Calculated values of density, band gap and formation energy: crystals of space group Cm that contain phosphorus

The table lists the density, band gap and formation energy of 17 crystals of space group Cm that contain phosphorus, calculated with PBE in Quantum ESPRESSO.

| crystal | density (g/cm³) | band gap (eV) | formation energy (eV/atom) |
|---|---|---|---|
| Nb2AsP3 | 5.86 | 0.00 | −0.670 |
| B3PN2 | 2.48 | 0.00 | −0.532 |
| Al2Ga2InP5 | 3.52 | 1.58 | −0.464 |
| Al5GaInAs6P | 3.97 | 1.12 | −0.441 |
| AlGa5PN5 | 5.11 | 0.00 | −0.435 |
| Al5In2As6P | 4.06 | 0.99 | −0.420 |
| Ga5AsP4 | 4.24 | 1.22 | −0.411 |
| AlIn2As2P | 4.60 | 0.46 | −0.327 |
| Ga4In2As3P3 | 4.77 | 0.42 | −0.315 |
| Ga5Sb2As2P | 5.04 | 0.00 | −0.256 |
| Ga4B3P7 | 3.80 | 0.65 | −0.254 |
| Al4Sb3P | 3.80 | 0.65 | −0.248 |
| In6As5P | 5.21 | 0.00 | −0.240 |
| Ga5InSb3As2P | 5.15 | 0.00 | −0.220 |
| Al2In4P3N3 | 4.78 | 0.00 | −0.171 |
| GaIn4Sb4P | 5.29 | 0.00 | −0.133 |
| In4B3P7 | 4.41 | 0.16 | −0.026 |

Nb2AsP3 has the highest density in the table, at 5.86 g/cm³, while B3PN2 has the lowest, at 2.48 g/cm³. There is a broad tendency for the band gap to fall as the density rises, with some exceptions. The tendency does not hold for AlIn2As2P and B3PN2. Although AlIn2As2P has a higher density (4.60 g/cm³, against 2.48 g/cm³ for B3PN2), its band gap of 0.46 eV is larger than the 0.00 eV of B3PN2. Splitting the table, the 3 crystals that contain boron give a mean density of 3.56 g/cm³, while the others give 4.67 g/cm³. With PBE, calculated band gaps typically fall short of the measured ones.